Calculations with PBEsol, carried out in SIESTA 5.4.2, provide the Fermi velocity and density of states near the Fermi level of the 10 crystals of the Cu3Au type listed below. The geometries were taken from an earlier relaxation with r2SCAN. The values of mean atomic mass were taken from the formulas and are not outputs of the calculations.

| crystal | mean Fermi velocity (×10⁵ m/s) | DOS within 0.2 eV of the Fermi level (states/eV per atom) | mean atomic mass (u) |
|---|---|---|---|
| Al3Cu | 12.893 | 0.35 | 36.1 |
| LuGa3 | 8.067 | 0.38 | 96.0 |
| YGa3 | 7.728 | 0.40 | 74.5 |
| VAg3 | 3.594 | 0.71 | 93.6 |
| V3Pt | 2.736 | 1.56 | 87.0 |
| GaFe3 | 2.672 | 0.48 | 59.3 |
| TaAg3 | 2.198 | 1.82 | 126.1 |
| NbAg3 | 1.856 | 2.14 | 104.1 |
| Ti3Cu | 1.586 | 1.72 | 51.8 |
| Ni3Sn | 1.429 | 0.71 | 73.7 |

- As a rule, though not without exceptions, the crystals with the higher Fermi velocity are those with the lower density of states near the Fermi level.
- One exception is TaAg3, compared with Ni3Sn. Although the Fermi velocity of TaAg3 is higher (2.198 ×10⁵ m/s against 1.429 ×10⁵ m/s), its density of states near the Fermi level (1.82 states/eV per atom) is higher than that of Ni3Sn (0.71 states/eV per atom).
- No monotonic trend in Fermi velocity is seen down the group in the series VAg3 3.594 ×10⁵ m/s, NbAg3 1.856 ×10⁵ m/s, TaAg3 2.198 ×10⁵ m/s.
- At 12.893 ×10⁵ m/s, the Fermi velocity of Al3Cu is the highest in this set. That of Ni3Sn, at 1.429 ×10⁵ m/s, is the lowest.